The Debye temperature and elastic constant C11 shown here for 18 crystals that contain lead were obtained by calculation, with PET-OMat-S as the method and UPET 0.3.1 as the program.

```
crystal           structure  elastic Debye temperature (K)  C11 (GPa)
Ge4SnPb                P3m1                         221.00         80
ZnPbTe2                R-3m                         127.04         59
NbAlPb2O6            P4/mmm                         481.20        305
SnPbTe2                R-3m                         170.32         62
MgPb3                 P-6m2                          79.54         51
TiCuPbH6              F-43m                         305.19         83
MgPb2Se2S             P-3m1                         220.66         79
PbAs2O6               P-31m                         415.86        252
SnPbSe2              P4/mmm                         195.11         75
WMoPb2O8                I-4                         237.56        100
Ti2SnPbO6             Fm-3m                         505.15        277
Cd3PbSe4              Pm-3m                         219.72        102
LaMnPb2              I4/mmm                         178.62         86
PbZrO3     cubic perovskite                         427.07        293
Ge11Pb5                P3m1                         196.28         71
Ti2MnPbO6                R3                         382.21        238
Sn2PbC3                P3m1                         399.93        224
Si3Ge3PbC               R3m                         287.89        118
```

The highest Debye temperature in the table belongs to Ti2SnPbO6, at 505.15 K, and the lowest to MgPb3, at 79.54 K. The elastic constant C11 and the Debye temperature tend to move together. A higher elastic constant C11 usually comes with a higher Debye temperature, but not in every case.

One exception is Cd3PbSe4 compared with TiCuPbH6. Although the elastic constant C11 of Cd3PbSe4 is higher, at 102 GPa against 83 GPa, its Debye temperature of 219.72 K is lower than the 305.19 K of TiCuPbH6. Averaged over the 6 crystals that contain oxygen, the Debye temperature comes to 408.18 K. For the remaining crystals the mean is 216.78 K.